For 9 films with (100) faces, the minimum direct gap, mean nearest-neighbour distance and electron affinity were calculated with PBEsol, using SIESTA. The results are collected in the following table.

```
crystal        crystal structure                   film  minimum direct gap (eV)  mean nearest-neighbour distance (Å)  electron affinity (eV)
HfO2(100)               I4_1/amd                  4.0 Å                    4.571                                 1.96                     2.6
ZrHfO4(100)                I-4m2                  8.1 Å                    4.197                                 1.99                     2.8
SnO2(100)                   Pbcn                  9.6 Å                    0.950                                 2.04                     6.9
ZrO2(100)               P4_2/mnm                  9.8 Å                    3.838                                 2.01                     3.6
TiO2(100)               P4_2/mnm                 11.5 Å                    2.035                                 1.88                     5.5
Li4AgCl5(100)             I4/mmm                  3.7 Å                    3.263                                 2.39                     2.7
Ba2ZrS4(100)              I4/mmm                  9.9 Å                    1.340                                 2.65                     3.2
Si2SO3(100)                    –  8 Å, S at the surface                    1.424                                 1.83                     3.7
MgF2(100)                 rutile                  4.6 Å                    6.447                                 1.94                     2.6
```

For the 6 crystals that contain oxygen, the mean electron affinity was 4.2 eV. For the rest of the table it was 2.8 eV. Crystals with a larger electron affinity tended to have a smaller minimum direct gap. An exception was found in TiO2(100) and Ba2ZrS4(100). Although the electron affinity was larger for TiO2(100) (5.5 eV) than for Ba2ZrS4(100) (3.2 eV), the minimum direct gap of TiO2(100) was larger: 2.035 eV against 1.340 eV.